Each of the 13 crystals that contain tantalum in the table has its static permittivity and formation energy from a calculation with r2SCAN, run in the unnamed code.

| crystal | static relative permittivity | formation energy (eV/atom) |
|---|---|---|
| YTaO4 (C2/c) | 19 | -3.564 |
| Sr2TaAlO6 (Fm-3m) | 23 | -3.373 |
| YTa3O9 (Pnma) | 41 | -3.301 |
| LuTa3O9 (Pnma) | 40 | -3.270 |
| Rb2KTa2NbO9 (P3m1) | 44 | -2.814 |
| Rb2KTaNb2O9 (P3m1) | 31 | -2.768 |
| TaInO4 (P2/c) | 17 | -2.631 |
| TaNbGa2O8 (Cm) | 14 | -2.621 |
| LiTa2AgO6 (R3) | 53 | -2.562 |
| NaTaO2 (P6_3/mmc) | 10 | -2.439 |
| TaNbBi2O8 (P2) | 55 | -2.341 |
| Na2LiTaSe3S (Cm) | 3 | -1.198 |
| TaIrGe (half-Heusler) | 24 | -0.698 |

Sorting by static permittivity leaves the formation energy without a recognisable pattern. TaNbBi2O8 has the highest static permittivity in the table, 55, and Na2LiTaSe3S has the lowest, at 3.